**Transverse speed of sound, maximum zone-centre phonon frequency without LO shift and Young's modulus of crystals of four elements**

What follows are the calculated transverse speed of sound, maximum zone-centre phonon frequency without LO shift and Young's modulus of 9 crystals of four elements. The method was MACE-MPA-0, and the program was MACE.

```
crystal               transverse speed of sound (km/s)  max. phonon at Γ, no LO shift (cm⁻¹)  Young's modulus (GPa)
BiSb3Te4Se2 (Cm)                                  1.27                                 177.1                   25.3
Mn2GaCdNi4 (R-3m)                                 2.18                                 225.8                  108.9
Hf4BiAsP2 (P-6m2)                                 2.57                                 343.0                  183.1
MnMoAsP (P3m1)                                    3.66                                 350.1                  248.7
AlGaAg2S4 (I-42m)                                 2.20                                 409.3                   54.6
MgSiAsP (I2_12_12_1)                              3.04                                 426.4                   72.3
Cd2Co3Ni3C2 (Pmmm)                                2.76                                 484.2                  176.4
La2MgSiO6 (R-3)                                   3.75                                 705.0                  225.1
Sc2HfGeO7 (Cm)                                    2.94                                 888.1                  115.0
```

The maximum zone-centre phonon frequency without LO shift is highest for Sc2HfGeO7 (888.1 cm⁻¹) and lowest for BiSb3Te4Se2 (177.1 cm⁻¹). The transverse speed of sound and the maximum zone-centre phonon frequency without LO shift mostly move together. A higher transverse speed of sound usually comes with a higher maximum zone-centre phonon frequency without LO shift. MnMoAsP and Cd2Co3Ni3C2 go against this tendency. MnMoAsP has the higher transverse speed of sound, 3.66 km/s against 2.76 km/s. Yet its maximum zone-centre phonon frequency without LO shift is lower, 350.1 cm⁻¹ against 484.2 cm⁻¹.